Volume per atom and estimated Vickers hardness of crystals that contain aluminium

For 18 crystals that contain aluminium, this entry gives volume per atom and estimated Vickers hardness as obtained from PET-MAD-S 1.6 calculations in UPET 0.3.1.

| crystal | structure | volume per atom (Å³) | estimated Vickers hardness (GPa) |
|---|---|---|---|
| AlGa2InSb4 | P3m1 | 30.55 | 4 |
| AlGa2In3Sb4P2 | C2 | 28.71 | 4 |
| Al2In8SbAs3P6 | Pm | 26.24 | 4 |
| AlIn2As3 | I-4m2 | 26.44 | 5 |
| Al2GaSb2As | Imm2 | 27.09 | 5 |
| AlInAs2 | P3m1 | 25.59 | 5 |
| AlIn6P7 | R3m | 24.93 | 5 |
| Al5InSb2As4 | Pm | 25.91 | 5 |
| AlGa3Sb3P | Cm | 26.69 | 5 |
| AlGaIn3As2P3 | Cm | 24.49 | 5 |
| GaAl3As4 | Pm | 22.93 | 6 |
| Al2GaAs2P | P1 | 22.05 | 6 |
| Al4AsP3 | R3m | 21.10 | 7 |
| Al4AsP3 | P-4m2 | 21.10 | 7 |
| Al5Ga3P4N4 | P1 | 15.02 | 11 |
| InAlN2 | P-4m2 | 12.77 | 14 |
| AlGaB2N4 | P3m1 | 8.40 | 21 |
| AlB2N3 | I-4m2 | 7.27 | 35 |

Between AlB2N3, at 7.27 Å³, and AlGa2InSb4, at 30.55 Å³, lie all other volumes per atom of the table. A larger volume per atom goes, on the whole, with a lower estimated Vickers hardness. Al2GaSb2As runs against this tendency: its volume per atom of 27.09 Å³ is larger than that of Al2In8SbAs3P6 (26.24 Å³), yet its estimated Vickers hardness, 5 GPa, is higher than the 4 GPa of Al2In8SbAs3P6. The 4 crystals that contain nitrogen have a mean volume per atom of 10.87 Å³. The others average 25.27 Å³.